## Values of band gap, ionisation energy and electron affinity in a set of films with (010) faces

The table lists the band gap, ionisation energy and electron affinity of 16 films with (010) faces, calculated with r2SCAN in GPAW. Crystal structures were taken from earlier PBE relaxations.

| crystal | crystal structure | film | band gap (eV) | ionisation energy (eV) | electron affinity (eV) |
|---|---|---|---|---|---|
| HfTiS4(010) | Pc | 6.2 Å | 1.52 | 6.9 | 5.4 |
| LiBC5(010) | Amm2 | 11.5 Å | 0.33 | 5.3 | 5.0 |
| AlGa5As6(010) | Cm | 6.1 Å | 0.63 | 5.4 | 4.8 |
| Ga3As2P(010) | Imm2 | 6.0 Å | 0.71 | 5.5 | 4.8 |
| AlIn4As5(010) | Cm | 6.5 Å | 0.74 | 5.2 | 4.5 |
| GaInS3(010) | Cm | 7.7 Å | 2.31 | 6.6 | 4.3 |
| Al2GaAsP2(010) | Imm2 | 17.8 Å | 1.32 | 5.6 | 4.2 |
| In4SbAsP2(010) | Cm | 10.9 Å | 1.01 | 5.1 | 4.1 |
| GaAlP2(010) | Pmc2_1 | 13.4 Å | 1.70 | 5.8 | 4.1 |
| SiGe5(010) | Imm2 | 18.2 Å, H-capped | 0.74 | 4.5 | 3.8 |
| Ga5SbAs4(010) | Cm | 4.1 Å | 1.65 | 5.4 | 3.8 |
| Ga3AlN4(010) | Cm | 6.4 Å | 2.43 | 6.1 | 3.7 |
| AlGa2N3(010) | Imm2 | 14.3 Å | 2.47 | 6.1 | 3.6 |
| SiGe3Sn2(010) | Cm | 8.5 Å, H-capped | 1.23 | 4.8 | 3.5 |
| SiGeSn(010) | Cm | 4.2 Å, H-capped | 2.15 | 5.2 | 3.0 |
| Li2ZrO3(010) | C2/c | 13.6 Å | 3.37 | 5.6 | 2.2 |

- Crystals with a larger band gap tend to have a smaller electron affinity.
- Exceptions exist. One is GaInS3(010), whose band gap of 2.31 eV is larger than the 1.23 eV of SiGe3Sn2(010), while its electron affinity of 4.3 eV is larger than the 3.5 eV of SiGe3Sn2(010).
- The largest electron affinity in the table belongs to HfTiS4(010) (5.4 eV), the smallest electron affinity to Li2ZrO3(010) (2.2 eV).